14 films with (001) faces that contain silicon. Columns: density of states near the Fermi level, surface energy and work function. Values calculated with PBE, run in GPAW.

| crystal | crystal structure | film | DOS within 0.2 eV of the Fermi level (states/eV per atom) | surface energy (J/m²) | work function (eV) |
|---|---|---|---|---|---|
| CoMoSi(001) | Pnma | 10.4 Å | 0.94 | 2.85 | 4.41 |
| W2MoSi6(001) | Immm | 19.4 Å | 0.35 | 2.67 | 4.92 |
| ZrTa2Si6(001) | C222 | 20.1 Å | 0.39 | 2.32 | 4.11 |
| Ta2WSi6(001) | C222 | 19.7 Å | 0.48 | 2.17 | 4.09 |
| PtIrSi2(001) | P2_1/m | 18.3 Å | 0.24 | 1.84 | 4.71 |
| Fe2SiGe(001) | P2_1 | 9.2 Å | 0.80 | 1.79 | 4.53 |
| ZrSi2(001) | Cmcm | 9.2 Å | 0.38 | 1.51 | 4.30 |
| RhSi(001) | P2_1/c | 5.1 Å | 0.46 | 1.39 | 4.57 |
| CoNiSi2(001) | P2_1 | 13.4 Å | 0.49 | 1.20 | 4.75 |
| CoPdSi2(001) | P2_1 | 9.3 Å | 0.59 | 1.16 | 4.72 |
| CoNiSiGe(001) | P2_1 | 4.6 Å | 0.77 | 1.10 | 4.53 |
| CoPtSi2(001) | P2_1 | 14.4 Å | 0.36 | 0.92 | 4.97 |
| Ni2SiGe(001) | P2_1 | 4.7 Å | 0.41 | 0.63 | 4.53 |
| BaSi(001) | Cmcm | 12.5 Å | 0.44 | 0.48 | 2.40 |

Range of density of states near the Fermi level: from 0.24 states/eV per atom for PtIrSi2(001) to 0.94 states/eV per atom for CoMoSi(001). In this set, density of states near the Fermi level does not follow work function in any clear way.

Crystals that contain germanium: 3, mean density of states near the Fermi level 0.66 states/eV per atom. All others: mean 0.47 states/eV per atom. Pair PtIrSi2(001)/CoPdSi2(001). Work function: 4.71 eV/4.72 eV, nearly equal. Density of states near the Fermi level: 0.24 states/eV per atom/0.59 states/eV per atom, clearly apart.